Density and lattice parameter a of crystals with the half-Heusler structure

For 13 crystals with the half-Heusler structure, density and lattice parameter a were computed at the MACE-MPA-0 level with MACE 0.3.16, as listed below. Unlike the other columns, mean atomic mass follows directly from the formula.

| crystal | density (g/cm³) | a (Å) | mean atomic mass (u) |
|---|---|---|---|
| ZrRuSi | 6.622 | 6.0465 | 73.46 |
| TiCoSb | 7.450 | 5.8847 | 76.19 |
| MnPtSb | 10.109 | 6.2511 | 123.93 |
| VFeSb | 7.809 | 5.7928 | 76.18 |
| ErPtBi | 12.715 | 6.6827 | 190.44 |
| NiSiC | 5.252 | 4.9992 | 32.93 |
| LiZnAs | 4.557 | 5.9871 | 49.08 |
| LiZnP | 3.600 | 5.7547 | 34.43 |
| TiNiSn | 7.107 | 5.9489 | 75.09 |
| LiZnN | 4.855 | 4.9064 | 28.78 |
| YHF | 4.400 | 5.4783 | 36.30 |
| LiPtSi | 8.173 | 5.7185 | 76.70 |
| MnPtAs | 9.932 | 6.0121 | 108.31 |

Of all entries, ErPtBi reaches the largest lattice parameter a (6.6827 Å), while LiZnN has the smallest (4.9064 Å). A larger lattice parameter a tends to go with a higher mean atomic mass in this set. Counterexample: LiZnAs, lattice parameter a 5.9871 Å, mean atomic mass 49.08 u, against LiPtSi, lattice parameter a 5.7185 Å, mean atomic mass 76.70 u. The lattice parameter a is larger for LiZnAs, the mean atomic mass lower. Averaged over the 4 crystals that contain platinum, the lattice parameter a is 6.1661 Å. The remaining entries average 5.6443 Å. LiZnN 4.9064 Å, LiZnP 5.7547 Å, LiZnAs 5.9871 Å. The lattice parameter a increases at every step down the group.